We report the Fermi velocity, formation energy and mean nearest-neighbour distance of 13 crystals that contain copper. All values were computed with r2SCAN in VASP.

```
crystal,structure,mean Fermi velocity (×10⁵ m/s),formation energy (eV/atom),mean nearest-neighbour distance (Å)
InCuAgAu,F-43m,13.94,-0.02,2.8029
Mg2CuGe,F-43m,9.44,0.12,2.8027
Cu2AuSb,F-43m,5.47,0.24,2.7885
InCu2Ag,F-43m,13.40,0.08,2.7200
CuAuSnBi,P3m1,8.45,-0.01,2.7039
CuIrW2,Pmm2,4.19,0.03,2.6960
CuIrMo2,Pmm2,4.13,-0.06,2.6887
AlCuAgPd,F-43m,11.34,-0.32,2.6479
NiCu2Ag,I-4m2,6.05,0.16,2.6100
TiAlCu2,P4/mmm,5.88,-0.23,2.5742
NiCu,R-3m,3.68,0.04,2.4788
MgCuPI,Pmm2,3.29,-0.37,2.4493
MgCuSe2,R3m,3.52,-0.73,2.4378
```

Among these crystals, the Fermi velocity is highest for InCuAgAu (13.94 ×10⁵ m/s). It is lowest for MgCuPI (3.29 ×10⁵ m/s). A higher Fermi velocity usually goes with a larger mean nearest-neighbour distance in this set.

The trend does not hold for AlCuAgPd and Cu2AuSb. AlCuAgPd has a Fermi velocity of 11.34 ×10⁵ m/s, which is higher than the 5.47 ×10⁵ m/s of Cu2AuSb. Its mean nearest-neighbour distance of 2.6479 Å is still smaller than the 2.7885 Å of Cu2AuSb. We separate the 4 crystals that contain silver from the rest. Their mean Fermi velocity is 11.18 ×10⁵ m/s, against 5.34 ×10⁵ m/s for the others.